### Table of degree of spin polarisation near the Fermi level, maximum atomic spin moment and density of states near the Fermi level for crystals of four elements

Here are 6 crystals of four elements. The columns show degree of spin polarisation near the Fermi level, maximum atomic spin moment and density of states near the Fermi level. These are calculated values. The method is vdW-DF2, and the program is SIESTA. The geometries were not relaxed in this step. They had been relaxed with PBE+D3(BJ) before. The mean atomic mass is known from the formula alone. The calculations do not produce it.

```
crystal           degree of spin polarisation (%)  max. spin moment of an atom (μB)  DOS within 0.2 eV of the Fermi level (states/eV per atom)  mean atomic mass (u)
VReTeS3 (P3m1)                               29.6                               0.7                                                      0.666                 76.82
VPtTe2Se2 (P2/m)                             39.7                               1.7                                                      0.593                109.86
VSnSe2S2 (C2/m)                              51.6                               1.1                                                      0.581                 65.29
TaVSe2S2 (P3m1)                              13.8                               1.0                                                      0.572                 75.66
ZrVSe2S2 (Pm)                                80.4                               1.3                                                      0.465                 60.70
VMoSeS3 (P3m1)                               49.2                               0.9                                                      0.180                 53.67
```

The top value of the density of states near the Fermi level belongs to VReTeS3: 0.666 states/eV per atom. The bottom value belongs to VMoSeS3: 0.180 states/eV per atom. There is a trend here. Where the density of states near the Fermi level is higher, the mean atomic mass is mostly higher as well. An exception is VReTeS3 compared with VPtTe2Se2. Its density of states near the Fermi level is higher: 0.666 states/eV per atom versus 0.593 states/eV per atom. Its mean atomic mass is lower: 76.82 u versus 109.86 u.